# The minimum direct gap and effective electron mass of crystals that contain barium

My calculations with r2SCAN+rVV10 in VASP 6.6.1 gave the minimum direct gap and effective electron mass of the 9 crystals that contain barium shown in the table. Unlike the other columns, the mean atomic mass comes from the formula and not from the calculations.

```
crystal    structure  minimum direct gap (eV)  electron mass (mₑ)  mean atomic mass (u)
BaAl2B2O7        R32                     5.16               0.542                    27
BaSc2B2O7        R32                     4.46               0.636                    30
BaSrTi2O6       P4mm                     2.58               0.626                    42
BaSrTi2O6     P4/mmm                     2.27               0.612                    42
Ba2GeSnF8       P4mm                     3.91               0.667                    51
Ba2ZnWO6       Fm-3m                     3.42               1.478                    62
Ba2TiPbO6       P4mm                     1.97               0.407                    63
Ba2TiPbO6     P4/mmm                     1.65               0.296                    63
BaSn3O4           Cm                     1.15               0.701                    70
```

The minimum direct gap ranges from 1.15 eV for BaSn3O4 to 5.16 eV for BaAl2B2O7. In general I found that a higher mean atomic mass goes together with a smaller minimum direct gap, but not in every case. I noticed at least one case that does not fit. With 62 u, the mean atomic mass of Ba2ZnWO6 is higher than the 42 u of BaSrTi2O6 (P4/mmm), but the minimum direct gap of Ba2ZnWO6 is larger, at 3.42 eV against 2.27 eV. For the 4 crystals that contain titanium, I got a mean minimum direct gap of 2.12 eV, compared with 3.62 eV for all other crystals in the table. Ba2ZnWO6 and Ba2TiPbO6 (P4/mmm) have nearly the same mean atomic mass (62 u and 63 u), but their minimum direct gaps are clearly different, at 3.42 eV and 1.65 eV.